The table covers 11 crystals of space group Imm2. Their density and effective electron mass were obtained from calculations with PBEsol in VASP 6.6.1.

| crystal | density (g/cm³) | electron mass (mₑ) |
|---|---|---|
| Al2InP2N | 3.7 | 0.2 |
| MgCd2S3 | 4.0 | 0.2 |
| Sc2Al2GaSb5 | 4.4 | 0.9 |
| Sr6GeCO2 | 4.5 | 0.2 |
| MgZn2O3 | 4.7 | 0.2 |
| SrGe6N8 | 5.2 | 0.9 |
| AlInCu2O4 | 5.9 | 0.5 |
| AlGa2In2N5 | 6.1 | 0.1 |
| GaInCu2O4 | 6.3 | 0.5 |
| Sn2Pb4P2O13 | 8.5 | 0.2 |
| Hf3Sn3N8 | 9.1 | 0.2 |

Sorting by effective electron mass leaves the density without a recognizable pattern. Of all entries, the density is highest for Hf3Sn3N8, at 9.1 g/cm³, and lowest for Al2InP2N, at 3.7 g/cm³.